The table lists defect formation energy and density of states near the Fermi level for 10 point defects in crystals that contain selenium. All values were calculated with PBE in Quantum ESPRESSO.

| crystal | crystal structure | defect | defect formation energy (eV) | DOS within 0.4 eV of the Fermi level (states/eV per atom) |
|---|---|---|---|---|
| KNi2Se2 | I4/mmm | K vacancy, cell of 24 atoms | 1.525 | 1.15 |
| CsFeSe2 | Immm | Se vacancy (2-fold site), cell of 31 atoms | 1.722 | 0.61 |
| PdSe2 | Pa-3 | Se-on-Pd antisite, cell of 24 atoms | 1.230 | 0.55 |
| CdPd5Se | P4/mmm | Se-on-Cd antisite, cell of 28 atoms | 1.628 | 0.50 |
| Cu2SeO | P-4m2 | Se interstitial, cell of 33 atoms | 1.283 | 0.43 |
| Cu2SeS | P3m1 | S vacancy (site 1 of 3), cell of 35 atoms | 0.963 | 0.41 |
| Mg4P2Se | P4/mmm | Se interstitial, cell of 29 atoms | −2.515 | 0.37 |
| PtTeSe | P3m1 | Se vacancy, cell of 26 atoms | 1.480 | 0.36 |
| YPbPSe | P4/mmm | P-on-Se antisite, cell of 32 atoms | 1.175 | 0.15 |
| CdSe | rock salt | H interstitial, cell of 33 atoms | 0.574 | 0.08 |

Of all entries, the K vacancy in KNi2Se2 has the highest density of states near the Fermi level (1.15 states/eV per atom) and the H interstitial in CdSe the lowest (0.08 states/eV per atom). As a rule, the entries with a higher defect formation energy are also those with a higher density of states near the Fermi level. The trend does not hold for the Se vacancy in PtTeSe and the Se-on-Pd antisite in PdSe2. Although the defect formation energy of the Se vacancy in PtTeSe is higher (1.480 eV versus 1.230 eV), its density of states near the Fermi level is lower (0.36 states/eV per atom versus 0.55 states/eV per atom).

These are neutral defects, and their energies take the pure elements as the source and sink of atoms.